The elastic constant C44 and transverse speed of sound of 11 crystals that contain antimony were calculated with SevenNet-l3i5, using SevenNet, and are collected in the table. Unlike the other columns, the mean atomic mass comes directly from the formula.

| crystal | structure | mean atomic mass (u) | C44 (GPa) | transverse speed of sound (km/s) |
|---|---|---|---|---|
| Mn3Sb | Cu3Au type | 72 | 102.19 | 3.224 |
| MgSb2O6 | P4_2/mnm | 40 | 92.42 | 4.013 |
| PbSb2O6 | R3 | 61 | 28.25 | 1.642 |
| Ga5SbAs3P | R3m | 73 | 26.43 | 2.409 |
| Al4GaSb3P2 | R3m | 60 | 22.70 | 2.548 |
| AlGa3Sb3P | P3m1 | 79 | 18.66 | 2.066 |
| Ga2In2SbAs3 | R3m | 89 | 17.51 | 1.948 |
| Ga6InSb5P2 | R3m | 86 | 17.13 | 1.947 |
| In2SbP | P3m1 | 96 | 16.43 | 1.923 |
| AlTlSb2 | P-4m2 | 119 | 12.13 | 1.356 |
| InAg9SnSb | P4mm | 111 | 9.45 | 1.061 |

Crystals with a higher elastic constant C44 mostly have a lower mean atomic mass. Mn3Sb and Al4GaSb3P2 go against this: Mn3Sb has the higher elastic constant C44 (102.19 GPa against 22.70 GPa), yet its mean atomic mass is higher (72 u against 60 u).

For the 4 crystals that contain indium, the mean elastic constant C44 is 15.13 GPa. The remaining crystals give 43.25 GPa. Mn3Sb has the highest elastic constant C44 in the table (102.19 GPa) and InAg9SnSb the lowest (9.45 GPa).

Calculations of this kind do not show whether all of these crystals can be made, and some exist only on paper.